### Computed band gap and mean nearest-neighbour distance of selected crystals that contain oxygen

The band gap and mean nearest-neighbour distance of 18 crystals that contain oxygen are given in the table below. None of these values is measured: each was calculated with AM05 in VASP.

```json
[
  {"crystal": "SiO2 (P4_12_12)", "band gap (eV)": 5.71, "mean nearest-neighbour distance (Å)": 1.62},
  {"crystal": "Li7TaO6 (R3)", "band gap (eV)": 4.45, "mean nearest-neighbour distance (Å)": 1.93},
  {"crystal": "MgO2 (Pa-3)", "band gap (eV)": 3.94, "mean nearest-neighbour distance (Å)": 1.68},
  {"crystal": "ZrO2 (Pca2_1)", "band gap (eV)": 3.86, "mean nearest-neighbour distance (Å)": 2.07},
  {"crystal": "Sr2ZrHfO6 (P4/mmm)", "band gap (eV)": 3.43, "mean nearest-neighbour distance (Å)": 2.22},
  {"crystal": "HfSnO4 (Pmma)", "band gap (eV)": 2.94, "mean nearest-neighbour distance (Å)": 1.97},
  {"crystal": "Ba2ZrTiO6 (Fm-3m)", "band gap (eV)": 2.34, "mean nearest-neighbour distance (Å)": 2.17},
  {"crystal": "ZrHfTi2O8 (P-1)", "band gap (eV)": 2.13, "mean nearest-neighbour distance (Å)": 1.97},
  {"crystal": "ScNbO4 (Cmmm)", "band gap (eV)": 1.96, "mean nearest-neighbour distance (Å)": 2.01},
  {"crystal": "K2O (antifluorite)", "band gap (eV)": 1.94, "mean nearest-neighbour distance (Å)": 2.77},
  {"crystal": "Ca2TiSnO6 (P4/mmm)", "band gap (eV)": 1.74, "mean nearest-neighbour distance (Å)": 2.10},
  {"crystal": "LiZr2SbO6 (P4/mmm)", "band gap (eV)": 1.54, "mean nearest-neighbour distance (Å)": 2.20},
  {"crystal": "AlPb2SbO6 (P4/mmm)", "band gap (eV)": 1.06, "mean nearest-neighbour distance (Å)": 2.09},
  {"crystal": "Ba2HfNbO6 (P4/mmm)", "band gap (eV)": 0.00, "mean nearest-neighbour distance (Å)": 2.23},
  {"crystal": "Ca2ZrTaO6 (P4/mmm)", "band gap (eV)": 0.00, "mean nearest-neighbour distance (Å)": 2.17},
  {"crystal": "Ba2SnPbO6 (P4/mmm)", "band gap (eV)": 0.00, "mean nearest-neighbour distance (Å)": 2.25},
  {"crystal": "Sr2ZrTaO6 (P4/mmm)", "band gap (eV)": 0.00, "mean nearest-neighbour distance (Å)": 2.19},
  {"crystal": "Ba2ZrTaO6 (P4/mmm)", "band gap (eV)": 0.00, "mean nearest-neighbour distance (Å)": 2.22}
]
```

Crystals whose band gap is larger mostly turn out to have a smaller mean nearest-neighbour distance. One exception concerns Sr2ZrHfO6 and AlPb2SbO6. The band gap is larger for Sr2ZrHfO6 (3.43 eV) than for AlPb2SbO6 (1.06 eV), while the mean nearest-neighbour distance of Sr2ZrHfO6, at 2.22 Å, is larger than that of AlPb2SbO6, at 2.09 Å. With nearly equal band gap, 1.96 eV for ScNbO4 and 1.94 eV for K2O, the two crystals still have a clearly different mean nearest-neighbour distance, 2.01 Å and 2.77 Å. The mean nearest-neighbour distance increases steadily along the series Ca2ZrTaO6 2.17 Å, Sr2ZrTaO6 2.19 Å, Ba2ZrTaO6 2.22 Å, in which a single element is swapped for the one below it in the periodic table. K2O comes out with the largest mean nearest-neighbour distance in the table, 2.77 Å, whilst SiO2 has the smallest mean nearest-neighbour distance, 1.62 Å.